### Calculated mean nearest-neighbour distance, electron affinity and minimum direct gap of films that contain magnesium

The table lists the mean nearest-neighbour distance, electron affinity and minimum direct gap of 13 films that contain magnesium, calculated with PBE in VASP 6.6.1.

```
crystal           crystal structure    film  mean nearest-neighbour distance (Å)  electron affinity (eV)  minimum direct gap (eV)
MgCd2O3(10-10)                P-3m1   5.6 Å                                 2.08                   4.846                    0.785
Mg2PBr(11-20)                   R3m  12.7 Å                                 2.48                   4.107                    1.012
MgZn2CdO4(010)                   Cm   5.1 Å                                 1.95                   4.288                    1.487
Mg5Te3Se2(100)                 C2/m   9.2 Å                                 2.73                   3.658                    1.518
Mg2ZnCdO4(11-20)               P3m1   5.0 Å                                 1.96                   3.880                    1.740
MgSe(110)                 rock salt   3.9 Å                                 2.52                   3.564                    1.755
MgPbTeSe(11-20)                 R3m   8.5 Å                                 2.71                   3.485                    1.782
MgCdO2(110)                  P4/mmm   6.9 Å                                 2.19                   3.865                    1.794
MgSnO2(100)                  P4/nmm   6.2 Å                                 2.02                   3.565                    2.002
MgCdSeS(11-20)                 P3m1   8.4 Å                                 2.49                   3.928                    2.130
MgZnO2(11-20)                 P-6m2   7.0 Å                                 1.98                   3.580                    2.266
MgZn3SeS3(11-20)                R3m   9.9 Å                                 2.35                   3.608                    2.289
MgSiO3(0001)                    R-3   4.6 Å                                 1.82                   1.292                    3.366
```

At the extremes of minimum direct gap stand MgSiO3(0001) with 3.366 eV and MgCd2O3(10-10) with 0.785 eV. The electron affinity mostly falls as the minimum direct gap rises: a larger minimum direct gap tends to come with a smaller electron affinity. The trend fails for MgCdSeS(11-20) against MgSe(110). With the larger minimum direct gap (2.130 eV against 1.755 eV), MgCdSeS(11-20) has the larger electron affinity (3.928 eV against 3.564 eV).